### Fermi velocity, lattice parameter a and formation energy of crystals of space group P3m1 that contain carbon

This table covers 12 crystals of space group P3m1 that contain carbon. It gives their Fermi velocity, lattice parameter a and formation energy, calculated with PBEsol. The program was SIESTA 5.4.2. The mean atomic mass is not a calculated result. It follows from the formula.

```
crystal  mean atomic mass (u)  mean Fermi velocity (×10⁵ m/s)   a (Å)  formation energy (eV/atom)
GeSnPbC                   103                             6.9  3.4932                        0.77
Si2GeC                     35                             5.3  3.4409                        0.35
TaSnPbC                   130                             4.2  3.3642                        0.78
AlWCN                      59                             4.0  3.1070                       -0.35
GeSn2C                     81                             4.0  3.9339                        0.68
NbVCN                      42                             3.6  2.9304                       -0.98
TaNbC                      95                             3.4  3.1044                       -0.64
CdGeCO                     53                             3.2  3.5537                        0.42
VGeSnC                     64                             3.1  3.4312                        0.73
TiTaC                      80                             2.7  3.0568                       -0.68
TiNbC                      51                             2.7  3.0641                       -0.63
SrGeCO                     47                             2.2  3.9129                        0.08
```

There is a positive tendency. Where the lattice parameter a is larger, the formation energy is mostly higher too. Not every pair fits. For SrGeCO the lattice parameter a is 3.9129 Å and the formation energy is 0.08 eV/atom. For TaSnPbC they are 3.3642 Å and 0.78 eV/atom. The formation energy of SrGeCO is lower, although its lattice parameter a is larger. Of all entries, TaSnPbC has the highest formation energy: 0.78 eV/atom. At the other end is NbVCN, with -0.98 eV/atom. Crystals that contain niobium: 3 entries, mean formation energy -0.75 eV/atom. All others: mean formation energy 0.31 eV/atom.